For 9 crystals of three elements, the volume per atom and density were calculated with r2SCAN+D4, using the unnamed code. The values are collected below. The column for mean atomic mass is taken from the formula alone.

```
crystal   structure  volume per atom (Å³)  density (g/cm³)  mean atomic mass (u)
AgSi2P3          Cm                19.166            3.711                 42.83
CsClO3          R3m                19.206            3.741                 43.27
SrCaO4         C2/m                13.436            3.949                 31.95
Mg3ZnO4      P4/mmm                 9.335            4.498                 25.29
AlAgSe2       I-42d                24.311            5.000                 73.20
AlIn3Se4         P1                26.974            5.289                 85.92
In3Sb2As      I-4m2                32.559            5.635                110.48
ZnCdO2       P4/mmm                11.468            7.594                 52.45
Hg5TeSe4      I-4m2                30.338            7.917                144.64
```

On the whole, the mean atomic mass rises with the volume per atom: where the volume per atom is larger, the mean atomic mass tends to be higher too. This does not hold for AgSi2P3 against ZnCdO2. With 19.166 Å³ its volume per atom is larger than the 11.468 Å³ of ZnCdO2, but its mean atomic mass is lower: 42.83 u compared with 52.45 u. The volume per atom is largest for In3Sb2As (32.559 Å³) and smallest for Mg3ZnO4 (9.335 Å³). The 4 crystals that contain oxygen have a mean volume per atom of 13.361 Å³, the others one of 26.670 Å³.